This table holds the calculated change in volume per atom and maximum atomic spin moment of 12 point defects in crystals that contain tin. The calculations were done in the unnamed code at the HSE06 level.

| crystal | crystal structure | defect | change in volume (%) | max. spin moment of an atom (μB) |
|---|---|---|---|---|
| Cu3Sn | P6_3/mmc | 5.56% Mn | 1.543 | 4.312 |
| Sr4SnO6 | R-3c | Ga-doped, cell of 44 atoms | -0.943 | 0.162 |
| SnO2 | rutile | 12.5% P | 14.479 | 0.567 |
| Ba2SnO4 | I4/mmm | Bi-doped, cell of 35 atoms | 2.489 | 0.234 |
| SnS | Pnma | Ni-doped, cell of 32 atoms | -0.105 | 1.529 |
| CaSnO3 | R-3 | Bi-doped, cell of 40 atoms | 1.585 | 0.166 |
| Sn | diamond | 6.25% Fe | -2.383 | 3.675 |
| Au5Sn | R32 | Co-doped, cell of 24 atoms | -1.755 | 2.101 |
| Sr2SnO4 | Cmce | Ga-doped, cell of 28 atoms | -1.711 | 0.324 |
| Cu2ZnSnS4 | I-4 | Ru-doped, cell of 40 atoms | -0.257 | 1.292 |
| SiSn6O8 | F-43m | Ga-doped, cell of 30 atoms | -1.851 | 0.152 |
| Ca2Sn3O8 | C2/m | Ga-doped, cell of 26 atoms | -1.591 | 0.234 |

There is no clear connection between the change in volume per atom and the maximum atomic spin moment of these crystals. SnO2 with 12.5% P has the largest change in volume per atom of all entries (14.479 %), while Sn with 6.25% Fe has the smallest (-2.383 %).